# Band gap on the k-point mesh and net spin moment per atom across crystals that contain arsenic

Below are band gap on the k-point mesh and net spin moment per atom of 12 crystals that contain arsenic. None of the values is measured. They were computed in VASP with PBE+U. A gap below 0.1 eV counts as zero.

```
crystal	structure	gap on the k-point mesh (eV)	net moment per atom (μB)
MnAs2PO9	C2/c	1.48	0.000
BaEuSi4As4	P4_2mc	0.00	0.000
CoCuAsO4	Cmcm	0.00	0.000
Ni2As2O7	C2/m	2.63	0.000
Li3CoAs2O8	P2_1/c	1.10	0.143
Li5Ni3As4O16	Pm	0.00	0.179
KCr3As5O19	Cm	0.00	0.214
Ti2MnAs2O10	P2_1/c	2.30	0.333
K3GdAs2S8	C2/c	1.75	0.500
NaFeAsO4	R-3	0.20	0.571
NaCrAsO4	P-1	1.28	0.571
SrCr2As2O8	P1	1.65	0.615
```

A mean net spin moment per atom of 0.467 μB holds for the 3 crystals that contain chromium. The remaining ones average 0.192 μB. In this set, the band gap on the k-point mesh does not follow the net spin moment per atom in any clear way. Whether each crystal can be made is not shown here. Some are purely hypothetical.